Please find below the volume per atom and density of 16 crystals that contain tin, which I calculated with rev-vdW-DF2 in VASP 6.6.1.

```
crystal,structure,volume per atom (Å³),density (g/cm³)
Au5Sn,R32,18.460,16.544
Hg3SnTeSe3,P4mm,25.847,8.713
Sn2TeSe,Amm2,29.475,6.253
Sn4AsS2Cl,Pm,26.042,5.176
PtSnTe2S2,P2/m,25.000,7.009
GeSn3O4,C2/m,17.188,5.951
CuSnO3,Pmma,11.855,6.450
Cu2GeSnO6,Pmm2,12.285,5.602
ZnSnN2,P2_1/c,14.385,6.121
PtSn4,Ccce,24.189,9.198
TiSn2Se5S,P3m1,24.275,5.413
Cd3Sn5O8,P4mm,18.429,5.963
Ge2Sn2TeSe4S3,P3m1,23.786,5.366
GeSnSb4Te8,R-3m,31.867,6.324
MoSn2Se3S3,P3m1,22.567,5.449
SnTeSe,P2_1/m,30.153,5.971
```

The volume per atom is largest for GeSnSb4Te8 and smallest for CuSnO3, at 31.867 Å³ and 11.855 Å³. In this table, the volume per atom and the density do not appear to be related in any clear way. The relation used throughout is that density equals the mean atomic mass divided by the volume per atom. The factor 1.6605 converts from u per Å³ to g/cm³. For Au5Sn and Cd3Sn5O8, the volume per atom hardly differs (18.460 Å³ against 18.429 Å³), while the density differs clearly (16.544 g/cm³ against 5.963 g/cm³).